### The volume per atom and density of crystals of space group R-3m

Below, the volume per atom and density of 15 crystals of space group R-3m are shown. These values were obtained from r2SCAN calculations in VASP. The column of mean atomic mass comes from the formula, not from the calculations.

<table>
<tr><th>crystal</th><th>mean atomic mass (u)</th><th>volume per atom (Å³)</th><th>density (g/cm³)</th></tr>
<tr><td>CaCN2</td><td>20.0</td><td>14.6</td><td>2.284</td></tr>
<tr><td>MgO</td><td>20.2</td><td>9.3</td><td>3.595</td></tr>
<tr><td>GaAl3N4</td><td>25.8</td><td>8.5</td><td>5.039</td></tr>
<tr><td>MgZnO2</td><td>30.4</td><td>9.5</td><td>5.315</td></tr>
<tr><td>CoCu5S8</td><td>45.2</td><td>16.1</td><td>4.678</td></tr>
<tr><td>Nb2CN</td><td>53.0</td><td>11.1</td><td>7.942</td></tr>
<tr><td>Zr2Nb3N5</td><td>53.1</td><td>11.2</td><td>7.849</td></tr>
<tr><td>BSb</td><td>66.3</td><td>18.6</td><td>5.931</td></tr>
<tr><td>Ge2TeS</td><td>76.2</td><td>22.9</td><td>5.517</td></tr>
<tr><td>InAg7O4</td><td>77.8</td><td>18.2</td><td>7.091</td></tr>
<tr><td>Ta4MoC5</td><td>88.0</td><td>11.0</td><td>13.278</td></tr>
<tr><td>Hf6TaC7</td><td>95.4</td><td>12.2</td><td>12.960</td></tr>
<tr><td>Ta3W2C5</td><td>97.1</td><td>10.9</td><td>14.847</td></tr>
<tr><td>Sb</td><td>121.8</td><td>31.5</td><td>6.423</td></tr>
<tr><td>InSbTe2</td><td>122.9</td><td>32.1</td><td>6.362</td></tr>
</table>

In most cases, a higher mean atomic mass goes with a higher density. Exceptions may occur. One exception is InSbTe2 compared with Nb2CN: InSbTe2 has the higher mean atomic mass of the two (122.9 u against 53.0 u), yet its density is lower (6.362 g/cm³ against 7.942 g/cm³). In InSbTe2, the atoms are heavier on average than in Nb2CN. They also take up more room, with 32.1 Å³ per atom against 11.1 Å³. Because density is mean atomic mass divided by volume per atom, this larger volume makes InSbTe2 the less dense of the two. The tendency is likewise broken by Sb and Ta4MoC5. For Sb, a mean atomic mass of 121.8 u is obtained. For Ta4MoC5, 88.0 u is obtained. So Sb has the higher mean atomic mass. Its density of 6.423 g/cm³ is still lower than that of Ta4MoC5 (13.278 g/cm³). Heavier atoms are found in Sb than in Ta4MoC5. Even so, Sb is less dense. Density is the mean atomic mass divided by the volume per atom, and the volume per atom of Sb is 31.5 Å³, against 11.0 Å³ for Ta4MoC5. The larger volume is the reason. The density ranges from 2.284 g/cm³ for CaCN2 to 14.847 g/cm³ for Ta3W2C5. Averaged over the 3 crystals that contain tantalum, the density is 13.695 g/cm³. Averaged over the others, it is 5.669 g/cm³.